Computed net spin moment per atom, elastic constant C11 and shear modulus for crystals that contain manganese

Calculated values of net spin moment per atom, elastic constant C11 and shear modulus are given below for 9 crystals that contain manganese. All calculations were performed with PBEsol in VASP 6.6.1.

<table>
<tr><th>crystal</th><th>net moment per atom (μB)</th><th>C11 (GPa)</th><th>shear modulus (GPa)</th></tr>
<tr><td>MnFeTe2 (P-3m1)</td><td>1.2</td><td>136</td><td>45.3</td></tr>
<tr><td>MnIrSb (half-Heusler)</td><td>1.0</td><td>208</td><td>45.0</td></tr>
<tr><td>LuMnRh2 (Heusler)</td><td>1.1</td><td>231</td><td>58.3</td></tr>
<tr><td>MnAl2 (P4/mmm)</td><td>0.4</td><td>244</td><td>77.8</td></tr>
<tr><td>Mn3Ge (Cu3Au type)</td><td>1.3</td><td>245</td><td>68.2</td></tr>
<tr><td>SrMnSeO6 (P312)</td><td>0.3</td><td>251</td><td>55.6</td></tr>
<tr><td>MnRu2Sn (Heusler)</td><td>0.8</td><td>312</td><td>98.3</td></tr>
<tr><td>Ca2TiMnO6 (Fm-3m)</td><td>0.3</td><td>369</td><td>111.6</td></tr>
<tr><td>V2MnCo (P4/mmm)</td><td>0.4</td><td>383</td><td>91.7</td></tr>
</table>

Of the listed crystals, V2MnCo has the highest elastic constant C11, at 383 GPa, and MnFeTe2 the lowest, at 136 GPa. Where the elastic constant C11 is higher, the shear modulus is usually higher too. An exception is seen for SrMnSeO6 and MnAl2: SrMnSeO6 has the higher elastic constant C11 of the two (251 GPa against 244 GPa), yet its shear modulus is lower (55.6 GPa against 77.8 GPa).